We calculated the mean nearest-neighbour distance and formation energy of 14 crystals with the half-Heusler structure with PBE, using GPAW. The values are collected below.

```
crystal,mean nearest-neighbour distance (Å),formation energy (eV/atom)
CoPtSi,2.39,-0.501
NaAgO,2.47,-0.500
HfSO,2.49,-1.815
ZrSO,2.50,-1.839
RuMoSi,2.51,-0.230
ZrCoAs,2.53,-0.881
MnCoTe,2.54,-0.064
ZrCoBi,2.69,-0.455
InIrAs,2.70,-0.058
NaLiSe,2.81,-1.110
CeTeO,2.92,-1.212
InAgSn,2.97,0.100
CePtBi,2.98,-0.913
SrICl,3.30,-2.100
```

Of all entries, SrICl reaches the largest mean nearest-neighbour distance with 3.30 Å, while CoPtSi stays at 2.39 Å, the smallest value listed. The mean nearest-neighbour distance and the formation energy show no clear relation in this table. The mean nearest-neighbour distance hardly separates ZrSO (2.50 Å) from RuMoSi (2.51 Å). The formation energy does, at -1.839 eV/atom against -0.230 eV/atom.